Calculated values for magnesium-doped crystals that contain nitrogen: change in volume per atom, distance to the site's neighbours and substitution energy

Collected below are the change in volume per atom, distance to the site's neighbours and substitution energy of 8 magnesium-doped crystals that contain nitrogen, obtained from SevenNet-0 calculations carried out with SevenNet.

```
crystal    crystal structure                                                              defect  change in volume (%)  mean distance to neighbours (Å)  substitution energy (eV)
GaAlN2                Pmc2_1                                          Mg-doped, cell of 32 atoms                   1.6                           2.0465                      2.23
AlGa2N3                I-4m2                                          Mg-doped, cell of 30 atoms                   1.5                           2.0488                      2.15
Al5InN6                 P3m1                                          Mg-doped, cell of 48 atoms                   1.1                           2.0501                      2.30
Al2In2PN3               Pmm2                                          Mg-doped, cell of 32 atoms                   0.8                           2.1094                      0.38
InN              zinc blende                                          Mg-doped, cell of 32 atoms                  -0.3                           2.1157                     -0.62
ScInN2                  R-3m  Mg-doped, −2% biaxial strain in the (0001) plane, cell of 28 atoms                  -0.3                           2.2893                     -2.72
Cu3Ag3N2               P-4m2                                          Mg-doped, cell of 32 atoms                  -0.6                           2.0551                     -1.68
YSc2N3                  Pmmm                                          Mg-doped, cell of 24 atoms                  -2.5                           2.3095                      2.02
```

A larger change in volume per atom generally goes along with a smaller distance to the site's neighbours in this table. The tendency is not without exceptions. Thus Mg-doped InN has a larger change in volume per atom than Mg-doped Cu3Ag3N2 (-0.3 % against -0.6 %), yet its distance to the site's neighbours is larger: 2.1157 Å compared with 2.0551 Å. All defects considered here are neutral. Their energies are given for atoms exchanged with the pure elements.